The mean nearest-neighbour distance and formation energy of 6 crystals with the rock-salt structure that contain tellurium were computed at the PBE level with GPAW 26.7.0. The table below gives the results.

```
crystal  mean nearest-neighbour distance (Å)  formation energy (eV/atom)
CuTe                                   2.744                        0.02
TiTe                                   2.847                       -0.34
AsTe                                   2.962                        0.10
MgTe                                   2.984                       -0.81
YTe                                    3.079                       -1.32
LaTe                                   3.240                       -1.59
```

Where the mean nearest-neighbour distance was larger, the formation energy was usually lower. An exception appeared between AsTe and CuTe. The mean nearest-neighbour distance was 2.962 Å for AsTe and 2.744 Å for CuTe, but the formation energy was 0.10 eV/atom and 0.02 eV/atom, so the formation energy of AsTe was higher. The mean nearest-neighbour distance was largest for LaTe, with 3.240 Å, and smallest for CuTe, with 2.744 Å.